We calculated the maximum zone-centre phonon frequency without LO shift, minimum optical phonon frequency and lattice parameter c of 12 crystals of space group P-3m1 that contain sulfur. The method was r2SCAN, and the program was the unnamed code. The results fill the table below.

```
crystal	max. phonon at Γ, no LO shift (cm⁻¹)	min. optical phonon at Γ (cm⁻¹)	c (Å)
Y2S3	308.5	91	7.22
KTiS2	387.9	112	7.46
Ge3TeS2	243.2	-152	9.64
Cd3TeS2	249.0	51	9.91
Sr2MgS3	316.2	91	10.01
MgPb2S3	285.2	46	10.10
CdPb2SeS2	244.7	47	10.19
Sn3TeS2	218.3	-80	10.32
Ba2MgS3	295.0	66	10.51
Sr3SeS2	258.8	84	10.60
Zr2HfS6	287.7	54	10.76
Ba3SeS2	230.9	62	11.26
```

The maximum zone-centre phonon frequency without LO shift ranges from 218.3 cm⁻¹ for Sn3TeS2 up to 387.9 cm⁻¹ for KTiS2. Sort the crystals by minimum optical phonon frequency, and the maximum zone-centre phonon frequency without LO shift mostly climbs along with it.

Ba3SeS2 and MgPb2S3 go against the trend. The minimum optical phonon frequency is 62 cm⁻¹ for Ba3SeS2 and 46 cm⁻¹ for MgPb2S3. But the maximum zone-centre phonon frequency without LO shift is 230.9 cm⁻¹ for Ba3SeS2 and 285.2 cm⁻¹ for MgPb2S3, so it is lower for Ba3SeS2. On average, the maximum zone-centre phonon frequency without LO shift is 236.8 cm⁻¹ for the 3 crystals that contain tellurium, and 290.5 cm⁻¹ for the others. In the table, a negative phonon frequency stands for an imaginary one. An imaginary frequency means the structure is not stable in this form.